## Calculated defect formation energy and outward shift of the neighbours for point defects in crystals that contain antimony

Here we compare defect formation energy and outward shift of the neighbours for 14 point defects in crystals that contain antimony. The values come from calculations with PET-OMAD-S, run in UPET 0.3.1.

```
crystal      crystal structure                                                       defect  defect formation energy (eV)  mean outward shift of neighbours (Å)
GeSb2Te4                  R-3m         Te vacancy (next to 3 Sb and 3 Te), cell of 27 atoms                          0.51                                  -0.1
Al3SbAs2                 I-4m2                          Al-on-As antisite, cell of 30 atoms                          3.29                                   0.1
In3SbAs2                 I-4m2                                 As vacancy, cell of 29 atoms                          2.29                                  -0.3
SrCu2Sb2                P4/nmm                   Cu vacancy (4-fold site), cell of 29 atoms                          0.25                                   0.0
SnSb                 rock salt                                 Sn vacancy, cell of 31 atoms                          1.31                                   0.0
BiSbTeSe2                    –  Se vacancy (next to 1 Bi and 2 Sb), sheet, cell of 19 atoms                          1.24                                   0.0
Al5GaSb2As4                 Cm         Sb vacancy (next to 3 Al and 1 Ga), cell of 23 atoms                          2.88                                  -0.1
Cu4SbAs                   P4mm   Cu vacancy (next to 1 As, 4 Cu and 4 Sb), cell of 23 atoms                          0.09                                   0.0
Al4GaSb5                  Imm2         Sb vacancy (next to 3 Al and 1 Ga), cell of 49 atoms                          3.14                                  -0.6
Y8SbAs3Te4                R-3m                          Sb-on-As antisite, cell of 32 atoms                          0.92                                   0.1
GaInSb2                    R3m            Ga-on-In antisite (site 2 of 2), cell of 32 atoms                         -0.13                                  -0.1
RuSb2                     Pnnm                                 Sb vacancy, cell of 23 atoms                          3.23                                   0.1
Ga4Sb3P                  P-43m                                 Ga vacancy, cell of 31 atoms                          1.96                                  -0.3
Nb6BiSb                   Pm-3                          Nb-on-Sb antisite, cell of 32 atoms                          1.36                                   0.0
```

Defect formation energy and outward shift of the neighbours do not follow each other in any clear way in this set. Of all the crystals here, the Al-on-As antisite in Al3SbAs2 has the highest defect formation energy. Its value is 3.29 eV. The lowest defect formation energy is that of the Ga-on-In antisite in GaInSb2, -0.13 eV.

Two points about the defects. They are neutral, and their energies assume atoms are exchanged with the pure elements.